We computed the band gap, ionisation energy and electron affinity of 10 films with (001) faces at the PBE+D3(BJ) level in GPAW 26.7.0, and the table gathers the values. We used structures that had previously been relaxed with PBEsol.

```json
[
  {"crystal": "NaPF6(001)", "crystal structure": "Fm-3m", "film": "7.8 Å", "band gap (eV)": 7.2, "ionisation energy (eV)": 9.513, "electron affinity (eV)": 2.34},
  {"crystal": "LiF(001)", "crystal structure": "rock salt", "film": "22.0 Å", "band gap (eV)": 6.8, "ionisation energy (eV)": 7.619, "electron affinity (eV)": 0.80},
  {"crystal": "SiGeO4(001)", "crystal structure": "P2_1/c", "film": "4.7 Å", "band gap (eV)": 4.3, "ionisation energy (eV)": 8.009, "electron affinity (eV)": 3.67},
  {"crystal": "CaBr2(001)", "crystal structure": "Pnnm", "film": "6.5 Å", "band gap (eV)": 4.0, "ionisation energy (eV)": 6.045, "electron affinity (eV)": 2.04},
  {"crystal": "SiO2(001)", "crystal structure": "P4_12_12", "film": "10.6 Å", "band gap (eV)": 3.8, "ionisation energy (eV)": 8.060, "electron affinity (eV)": 4.29},
  {"crystal": "GeSnO4(001)", "crystal structure": "P2_1/c", "film": "9.8 Å", "band gap (eV)": 0.9, "ionisation energy (eV)": 7.508, "electron affinity (eV)": 6.62},
  {"crystal": "Na2CdSnS4(001)", "crystal structure": "I-42m", "film": "6.6 Å", "band gap (eV)": 0.7, "ionisation energy (eV)": 6.448, "electron affinity (eV)": 5.76},
  {"crystal": "GaInO3(001)", "crystal structure": "C2/m", "film": "11.8 Å", "band gap (eV)": 0.6, "ionisation energy (eV)": 6.528, "electron affinity (eV)": 5.96},
  {"crystal": "GeO2(001)", "crystal structure": "rutile", "film": "11.6 Å", "band gap (eV)": 0.5, "ionisation energy (eV)": 6.687, "electron affinity (eV)": 6.15},
  {"crystal": "LiSbS2(001)", "crystal structure": "C2/c", "film": "8.2 Å", "band gap (eV)": 0.4, "ionisation energy (eV)": 4.333, "electron affinity (eV)": 3.88}
]
```

The ionisation energy and the band gap largely go together in this set: a higher ionisation energy usually comes with a larger band gap. The trend does not hold for GeO2(001) and CaBr2(001). Although the ionisation energy of GeO2(001) is higher (6.687 eV versus 6.045 eV), its band gap (0.5 eV) is smaller than that of CaBr2(001) (4.0 eV). SiO2(001) and LiF(001) form a further exception. At 8.060 eV, SiO2(001) has a higher ionisation energy than LiF(001), which reaches 7.619 eV. Its band gap, however, is smaller than that of LiF(001), with 3.8 eV against 6.8 eV.